Calculated net spin moment per atom, degree of spin polarisation near the Fermi level and density of states near the Fermi level of crystals of three elements

Calculations with MS2 in VASP gave net spin moment per atom, degree of spin polarisation near the Fermi level and density of states near the Fermi level for 10 crystals of three elements. The results are listed below. The mean atomic mass follows directly from the formula. It was not calculated.

| crystal | net moment per atom (μB) | mean atomic mass (u) | degree of spin polarisation (%) | DOS within 0.2 eV of the Fermi level (states/eV per atom) |
|---|---|---|---|---|
| BaCrO3 (cubic perovskite) | 0.40 | 47.5 | 100.00 | 0.703 |
| HfCoSi (half-Heusler) | 0.33 | 88.5 | 89.56 | 0.706 |
| SrRuO3 (cubic perovskite) | 0.40 | 47.3 | 88.02 | 0.223 |
| BaRuO3 (cubic perovskite) | 0.40 | 57.3 | 70.41 | 0.263 |
| MgVN2 (P6_3/mmc) | 0.23 | 25.8 | 66.16 | 0.166 |
| SrRuS3 (cubic perovskite) | 0.49 | 57.0 | 60.88 | 0.583 |
| GaNi2Ru (Heusler) | 0.44 | 72.0 | 34.11 | 0.931 |
| AlFe3B (Pm-3m) | 0.46 | 41.1 | 26.19 | 0.286 |
| ZrVN2 (P4/mmm) | 0.52 | 42.5 | 20.39 | 0.279 |
| BaFeO3 (cubic perovskite) | 0.71 | 48.2 | 18.83 | 0.224 |

BaFeO3 has the largest net spin moment per atom in the table, 0.71 μB. The smallest net spin moment per atom belongs to MgVN2, with 0.23 μB. A higher degree of spin polarisation near the Fermi level mostly goes with a smaller net spin moment per atom. BaCrO3 and MgVN2 break the trend. The degree of spin polarisation near the Fermi level is higher for BaCrO3 (100.00 %) than for MgVN2 (66.16 %). The net spin moment per atom is larger for BaCrO3 (0.40 μB) than for MgVN2 (0.23 μB).